In this example, VASP and r2SCAN were used to calculate the substitution energy, distance to the site's neighbours and maximum gap near the Fermi level for 11 selenium-doped crystals, and the results are collected in the table below.

| crystal | crystal structure | defect | substitution energy (eV) | mean distance to neighbours (Å) | max. gap near the Fermi level (eV) |
|---|---|---|---|---|---|
| SiC | wurtzite | Se-doped, cell of 36 atoms | 6.6 | 2.12 | 1.084 |
| Si3Bi2O9 | P6_3/m | Se-doped, cell of 28 atoms | 5.1 | 2.24 | 3.432 |
| CaV2O6 | C2/m | Se-doped, cell of 54 atoms | 3.2 | 2.19 | 1.893 |
| MnH4Cl2O2 | C2/m | Se-doped, cell of 36 atoms | 2.5 | 2.24 | 1.600 |
| Cu3TeS3Cl | R3m | Se-doped, cell of 32 atoms | 1.7 | 2.36 | 0.834 |
| LiMgP | half-Heusler | Se-doped, cell of 48 atoms | 0.2 | 2.73 | 1.772 |
| ZrSn3S8 | R-3m | Se-doped, cell of 24 atoms | 0.1 | 2.68 | 0.956 |
| Al2GaSb3 | I-4m2 | Se-doped, cell of 30 atoms | 0.1 | 2.61 | 0.936 |
| MgZn5Te3S3 | P3m1 | Se-doped, cell of 36 atoms | 0.0 | 2.52 | 0.966 |
| CdTe | P3_121 | Se-doped, cell of 24 atoms | -0.3 | 2.72 | 0.541 |
| Al4SbAs3 | P-43m | Se-doped, cell of 32 atoms | -0.4 | 2.56 | 1.092 |

As a general pattern, the distance to the site's neighbours tends to be smaller where the substitution energy is higher. Some crystals may not follow it. Exceptions do occur, such as Se-doped LiMgP compared with Se-doped Al4SbAs3. With 0.2 eV against -0.4 eV, Se-doped LiMgP has the higher substitution energy, but its distance to the site's neighbours (2.73 Å) is larger than that of Se-doped Al4SbAs3 (2.56 Å).